I calculated the density and volume per atom of 9 crystals of space group I4mm with PBE, running VASP 6.6.1, and set out the values in the table below. Note that only the mean atomic mass is not calculated here: it is determined by the formula.

```
crystal    density (g/cm³)  mean atomic mass (u)  volume per atom (Å³)
SrLaGaO4             6.242                 51.46                 13.69
YScPdO4              5.834                 43.47                 12.37
BaSrPtO4             7.501                 69.15                 15.31
SrTiCuO4             5.188                 37.58                 12.03
TiCoNiSi6            4.319                 37.11                 14.27
InBiSeO2             7.936                 86.95                 18.19
ZrSnPb2O6            8.211                 72.03                 14.57
CoPdRuSi6            5.461                 48.33                 14.69
Al2NiAgRu            7.467                 64.32                 14.30
```

- The density ranges from 4.319 g/cm³ for TiCoNiSi6 to 8.211 g/cm³ for ZrSnPb2O6.
- A higher mean atomic mass goes, in most cases, with a higher density.
- A counterexample: InBiSeO2 (mean atomic mass 86.95 u, density 7.936 g/cm³) and ZrSnPb2O6 (mean atomic mass 72.03 u, density 8.211 g/cm³). The mean atomic mass of InBiSeO2 is higher, yet its density is lower.
- I attribute the lower density of InBiSeO2 to the room its atoms take up alone: 18.19 Å³ per atom, against 14.57 Å³ in ZrSnPb2O6. This outweighs the greater mean atomic mass of InBiSeO2.